# Results for films with (11-20) faces: density of states near the Fermi level and work function

For 12 films with (11-20) faces, I calculated the density of states near the Fermi level and work function with PBE in CP2K, and the results are in the table below. These calculations start from structures that had already been relaxed with PBEsol.

| crystal | crystal structure | film | DOS within 0.2 eV of the Fermi level (states/eV per atom) | work function (eV) |
|---|---|---|---|---|
| TaNbC(11-20) | P3m1 | 4.7 Å | 0.80 | 3.6 |
| TiWN2(11-20) | P-6m2 | 4.3 Å | 0.79 | 4.0 |
| ZrWC(11-20) | P3m1 | 4.7 Å | 0.60 | 3.3 |
| Nb2CoCuSn2(11-20) | P3m1 | 4.3 Å | 0.97 | 4.4 |
| HfVN2(11-20) | P-6m2 | 8.8 Å | 0.53 | 3.8 |
| Re(11-20) | hcp | 6.9 Å | 0.90 | 4.7 |
| ZrTi2NbN4(11-20) | R3m | 6.1 Å | 0.52 | 3.1 |
| PtTe2(11-20) | CdI2 type | 8.1 Å | 0.63 | 4.4 |
| VN(11-20) | WC type | 4.1 Å | 0.99 | 4.0 |
| Ga2CuSiN4(11-20) | P-6m2 | 6.4 Å | 0.31 | 5.4 |
| V2SiC(11-20) | R-3m | 7.2 Å | 0.90 | 3.9 |
| LuZrHf2(11-20) | P-6m2 | 9.7 Å | 1.05 | 3.0 |

I can't see any clear relation between the density of states near the Fermi level and the work function in this table. Looking at density of states near the Fermi level, LuZrHf2(11-20) comes out highest at 1.05 states/eV per atom and Ga2CuSiN4(11-20) lowest at 0.31 states/eV per atom. Averaged over the 5 crystals that contain nitrogen, the density of states near the Fermi level comes to 0.63 states/eV per atom. For the rest it is 0.84 states/eV per atom.